Formation energy and lattice parameter a of crystals of space group P6_3mc that contain carbon

For 10 crystals of space group P6_3mc that contain carbon, the formation energy and lattice parameter a were calculated with PBE+D3(BJ) in VASP 6.6.1 and collected in the table below.

| crystal | formation energy (eV/atom) | a (Å) |
|---|---|---|
| VPC2 | 0.2863 | 2.9322 |
| NbPC2 | 0.3411 | 3.0110 |
| TaPC2 | 0.3348 | 3.0370 |
| SiC | −0.3203 | 3.0720 |
| VBiC2 | 0.9224 | 3.3490 |
| NbSbC2 | 0.7269 | 3.3734 |
| TaSbC2 | 0.6796 | 3.3746 |
| SiPbC2 | 0.8463 | 3.3905 |
| TaBiC2 | 0.7857 | 3.4466 |
| GePbC2 | 1.0722 | 3.4959 |

In most pairs of crystals, the one with the larger lattice parameter a also had the higher formation energy. SiC and NbPC2 did not fit this. The lattice parameter a of SiC was larger (3.0720 Å against 3.0110 Å), but its formation energy, −0.3203 eV/atom, was lower than the 0.3411 eV/atom of NbPC2. The series VPC2 2.9322 Å, NbPC2 3.0110 Å, TaPC2 3.0370 Å differed in only one element, taken from successive rows of one group, and its lattice parameter a increased step by step.